Change in volume per atom and distance to the site's neighbours of point defects in crystals that contain arsenic

This table holds calculated change in volume per atom and distance to the site's neighbours of 12 point defects in crystals that contain arsenic. Method: r2SCAN+rVV10, program: unnamed code.

| crystal | crystal structure | defect | change in volume (%) | mean distance to neighbours (Å) |
|---|---|---|---|---|
| InAs | zinc blende | Cl-doped, cell of 32 atoms | 2.422 | 2.84 |
| GaAs | wurtzite | Ag-doped, cell of 36 atoms | 0.416 | 2.51 |
| Li4Zn4AsP3 | P-43m | C-doped, cell of 48 atoms | -3.087 | 2.22 |
| In7As4P3 | R3 | O-doped, cell of 28 atoms | -2.514 | 2.28 |
| Ge2As2Te5 | P-3m1 | 25% Sn | 2.423 | 3.09 |
| Al3InBAs5 | R3m | Ga-doped, cell of 40 atoms | -1.240 | 2.41 |
| RbSn2AsBr2 | P-6m2 | Te-doped, cell of 24 atoms | 0.035 | 3.35 |
| MgGeAs2 | I-42d | Co-doped, cell of 40 atoms | -0.811 | 2.31 |
| SrCuAs | P6_3/mmc | Zn-doped, cell of 24 atoms | 0.961 | 2.46 |
| TaAs | I4_1md | Si-doped, cell of 36 atoms | -0.246 | 2.59 |
| CaMnBiAs | I4/mmm | Fe-doped, +3% biaxial strain in the (001) plane, cell of 40 atoms | -0.693 | 2.53 |
| BeCdGe2As4 | I-4 | Sb-doped, cell of 40 atoms | 1.697 | 2.69 |

Where the distance to the site's neighbours is larger, the change in volume per atom is usually larger too. Compare Te-doped RbSn2AsBr2 and Sb-doped BeCdGe2As4: the distance to the site's neighbours is larger for Te-doped RbSn2AsBr2 (3.35 Å, against 2.69 Å), but the change in volume per atom is smaller (0.035 %, against 1.697 %). Te-doped RbSn2AsBr2 has the largest distance to the site's neighbours in the table, 3.35 Å, and C-doped Li4Zn4AsP3 the smallest, 2.22 Å.